# Calculated density, volume per atom and net spin moment per atom of crystals of space group P6_322

Using VASP 6.6.1, the density, volume per atom and net spin moment per atom of 10 crystals of space group P6_322 were calculated with PBEsol. The results are tabulated below.

| crystal | density (g/cm³) | volume per atom (Å³) | net moment per atom (μB) |
|---|---|---|---|
| BaFe2Se4 | 4.725 | 28.4 | 0.00 |
| BaFe2S4 | 3.694 | 24.2 | 0.00 |
| Nb3MnSe6 | 6.848 | 19.6 | 0.42 |
| Nb3VSe6 | 6.889 | 19.4 | 0.20 |
| Nb3CrSe6 | 6.967 | 19.2 | 0.30 |
| Nb3NiSe6 | 7.182 | 18.8 | 0.11 |
| BaFe2O4 | 4.812 | 15.4 | 0.00 |
| Ni3O | 8.016 | 9.9 | 0.24 |
| Fe3N | 7.790 | 9.7 | 1.45 |
| Co3N | 8.588 | 9.2 | 0.61 |

BaFe2Se4 shows the largest volume per atom of the table and Co3N the smallest. Crystals with a higher density mostly have a smaller volume per atom. An exception is seen for Nb3VSe6 and BaFe2O4: Nb3VSe6 has the higher density of the two (6.889 g/cm³ against 4.812 g/cm³), yet its volume per atom is larger (19.4 Å³ against 15.4 Å³). Density is mean atomic mass divided by volume per atom. For Nb3VSe6, the mean atomic mass is 80.35 u, against 44.72 u for BaFe2O4, and this difference outweighs the larger volume per atom of Nb3VSe6. Nb3VSe6 is therefore the denser. The crystals BaFe2Se4 and BaFe2O4 have nearly the same density (4.725 g/cm³ and 4.812 g/cm³) but clearly different values of volume per atom (28.4 Å³ and 15.4 Å³).